For 16 crystals of three elements, the estimated Vickers hardness and Debye temperature were calculated with PET-OMAD-S using UPET, and the results are collected in the table below.

```json
[
  {"crystal": "In3SbAs2", "structure": "Cm", "estimated Vickers hardness (GPa)": 3.43, "elastic Debye temperature (K)": 214},
  {"crystal": "AlGa3Sb4", "structure": "P-4m2", "estimated Vickers hardness (GPa)": 4.07, "elastic Debye temperature (K)": 245},
  {"crystal": "In2PN", "structure": "P3m1", "estimated Vickers hardness (GPa)": 5.37, "elastic Debye temperature (K)": 307},
  {"crystal": "Al3InAs4", "structure": "P-43m", "estimated Vickers hardness (GPa)": 4.82, "elastic Debye temperature (K)": 314},
  {"crystal": "AlGa2As3", "structure": "Cmc2_1", "estimated Vickers hardness (GPa)": 5.45, "elastic Debye temperature (K)": 322},
  {"crystal": "GaInP2", "structure": "P-4m2", "estimated Vickers hardness (GPa)": 5.21, "elastic Debye temperature (K)": 325},
  {"crystal": "GeSn3C2", "structure": "I-4m2", "estimated Vickers hardness (GPa)": 6.95, "elastic Debye temperature (K)": 330},
  {"crystal": "GaAl3As4", "structure": "I-42m", "estimated Vickers hardness (GPa)": 5.54, "elastic Debye temperature (K)": 350},
  {"crystal": "Al2InP3", "structure": "Imm2", "estimated Vickers hardness (GPa)": 5.52, "elastic Debye temperature (K)": 395},
  {"crystal": "Al3BAs4", "structure": "P-43m", "estimated Vickers hardness (GPa)": 6.40, "elastic Debye temperature (K)": 396},
  {"crystal": "GaAlP2", "structure": "P3m1", "estimated Vickers hardness (GPa)": 6.42, "elastic Debye temperature (K)": 440},
  {"crystal": "GaAlP2", "structure": "P-4m2", "estimated Vickers hardness (GPa)": 6.60, "elastic Debye temperature (K)": 446},
  {"crystal": "Al6AsP5", "structure": "Cm", "estimated Vickers hardness (GPa)": 6.27, "elastic Debye temperature (K)": 481},
  {"crystal": "GaAlN2", "structure": "P3m1", "estimated Vickers hardness (GPa)": 16.04, "elastic Debye temperature (K)": 706},
  {"crystal": "GaAlN2", "structure": "Cm", "estimated Vickers hardness (GPa)": 16.13, "elastic Debye temperature (K)": 708},
  {"crystal": "B3P2N", "structure": "P3m1", "estimated Vickers hardness (GPa)": 21.81, "elastic Debye temperature (K)": 1054}
]
```

There is a general tendency for the Debye temperature to rise with the estimated Vickers hardness: a higher estimated Vickers hardness mostly goes with a higher Debye temperature. Compare GeSn3C2 with Al6AsP5: GeSn3C2 has the higher estimated Vickers hardness (6.95 GPa against 6.27 GPa) but the lower Debye temperature (330 K against 481 K). For the 4 crystals that contain nitrogen, the mean Debye temperature comes to 694 K. For all other crystals it is 355 K. The Debye temperature ranges from 214 K for In3SbAs2 to 1054 K for B3P2N.